**A table of distance to the site's neighbours and change in volume per atom for point defects in crystals that contain strontium**

For 14 point defects in crystals that contain strontium, we calculated the distance to the site's neighbours and change in volume per atom using PET-OMat-S+D3(BJ) as implemented in UPET, and the results are collected here.

```
crystal        crystal structure                      defect  mean distance to neighbours (Å)  change in volume (%)
SrSnNCl                      R3m                      25% Tl                             2.90                  −2.3
Sr2GeS4                   P2_1/m  Lu-doped, cell of 28 atoms                             2.86                  −2.7
Sr3SiO                      Pnma                       25% P                             2.84                   9.2
Sr2ZrTiO6                   I4/m                      25% La                             2.82                   0.3
SrH2                        Pnma   K-doped, cell of 24 atoms                             2.73                   0.7
NaSrIn3P4                  P-43m  Pb-doped, cell of 36 atoms                             2.66                   3.0
Sr3Sc2O6                  I4/mmm  Na-doped, cell of 33 atoms                             2.65                  −0.7
SrSi2                     P4_332  Al-doped, cell of 24 atoms                             2.43                   1.0
BaSrF4                      R-3m   Y-doped, cell of 24 atoms                             2.34                  −3.9
SrSnO3                       R-3   V-doped, cell of 30 atoms                             2.01                  −1.9
SrTiO3                    I4/mcm  Nb-doped, cell of 40 atoms                             2.00                   1.4
BaSrTi2O6                   Amm2                     8.33% N                             1.96                   0.6
Sr6AlGaN6                    P-6   O-doped, cell of 28 atoms                             1.96                   0.0
Ba3SrH6Se12N2                P-6   P-doped, cell of 24 atoms                             1.64                  −0.4
```

In this table, the distance to the site's neighbours and the change in volume per atom show no clear relation. For the 3 crystals that contain barium, the distance to the site's neighbours averages 1.98 Å. The other crystals average 2.53 Å.